Minimum direct gap, mean nearest-neighbour distance and density calculated for crystals that contain germanium

We calculated the minimum direct gap, mean nearest-neighbour distance and density of 7 crystals that contain germanium with PBE in CP2K. The results are collected in the table. Mean atomic masses are obtained from the chemical formula, not from the calculations.

\begin{tabular}{lrrrrr}
\hline
crystal & structure & minimum direct gap (eV) & mean atomic mass (u) & mean nearest-neighbour distance (Å) & density (g/cm³) \\
\hline
Si3GeO8 & P3 & 4.611 & 23.74 & 1.6312 & 2.39 \\
Zr2HfGeO8 & C222 & 3.423 & 46.80 & 2.0049 & 5.70 \\
Si2GeSnO8 & C2 & 3.309 & 31.29 & 1.6773 & 3.26 \\
SiGeO4 & I4\_1md & 2.386 & 27.45 & 1.7992 & 5.09 \\
SiGe5N8 & F-43m & 1.833 & 35.95 & 1.9086 & 5.92 \\
HfGe2SnO8 & Cmmm & 1.267 & 47.54 & 1.9646 & 6.97 \\
Si5Ge6Sn & P-4m2 & 0.314 & 57.91 & 2.4549 & 4.15 \\
\hline
\end{tabular}

Si3GeO8 shows the largest minimum direct gap in the table, 4.611 eV, while Si5Ge6Sn shows the smallest, 0.314 eV. As a tendency, the minimum direct gap is smaller for the crystals with a higher mean atomic mass. Zr2HfGeO8 does not follow this tendency: its mean atomic mass is higher than that of SiGeO4 (46.80 u compared with 27.45 u), yet its minimum direct gap is larger (3.423 eV compared with 2.386 eV).